### Crystals that contain aluminium: calculated volume per atom, formation energy and density

The volume per atom, formation energy and density shown here for 10 crystals that contain aluminium were not measured but calculated, with rev-vdW-DF2 as implemented in VASP.

```
crystal     structure  volume per atom (Å³)  formation energy (eV/atom)  density (g/cm³)
AlBAs2           Pmma                  21.6                        0.38            3.609
AlGa3Sb2P2         Cm                  23.6                       -0.01            4.754
AlSb2PTe5        P3m1                  28.8                       -0.04            6.017
NaAlSi         P4/nmm                  20.6                       -0.11            2.094
AlSiTe           R-3m                  27.2                       -0.25            3.714
AlAgSb2S5        P3m1                  20.9                       -0.48            4.763
Al4In2PN5        P3m1                  13.7                       -0.82            4.417
AlB3PN3          Imm2                  11.4                       -0.84            2.417
AlB7N8           Pmm2                   9.4                       -1.09            2.360
AlIrSb2O6        Pmm2                  12.1                       -1.43            7.688
```

Among these crystals, AlIrSb2O6 had the lowest formation energy (-1.43 eV/atom) and AlBAs2 the highest (0.38 eV/atom). The formation energy and the volume per atom tended to rise together: where the formation energy was higher, the volume per atom was usually larger as well. This did not hold for AlBAs2 and AlSb2PTe5. The formation energy of AlBAs2, 0.38 eV/atom, exceeded that of AlSb2PTe5, -0.04 eV/atom, but the volume per atom of AlBAs2 was smaller, at 21.6 Å³ against 28.8 Å³.